Below are the work function and surface energy of 9 films with (110) faces. All values come from PBEsol calculations run in VASP 6.6.1.

| crystal | crystal structure | film | work function (eV) | surface energy (J/m²) |
|---|---|---|---|---|
| CoSi(110) | CsCl type | 9.7 Å | 4.91 | 1.143 |
| ReMoTe2S2(110) | Imm2 | 15.1 Å | 4.73 | 0.583 |
| Al2CuRu(110) | Cmme | 8.6 Å | 4.73 | 1.862 |
| PbTe(110) | rock salt | 6.9 Å | 4.47 | 0.513 |
| WMoN(110) | Imma | 5.9 Å | 4.38 | 3.029 |
| TiRh2W(110) | P4/mmm | 7.9 Å | 4.33 | 2.822 |
| TiVSi4(110) | F222 | 6.1 Å | 4.26 | 2.663 |
| In4Cu(110) | Ccce | 11.0 Å | 4.12 | 0.644 |
| KIn3(110) | Fm-3m | 5.4 Å | 2.70 | 0.171 |

The surface energy ranges from 0.171 J/m² for KIn3(110) to 3.029 J/m² for WMoN(110). The data give no clear connection between surface energy and work function.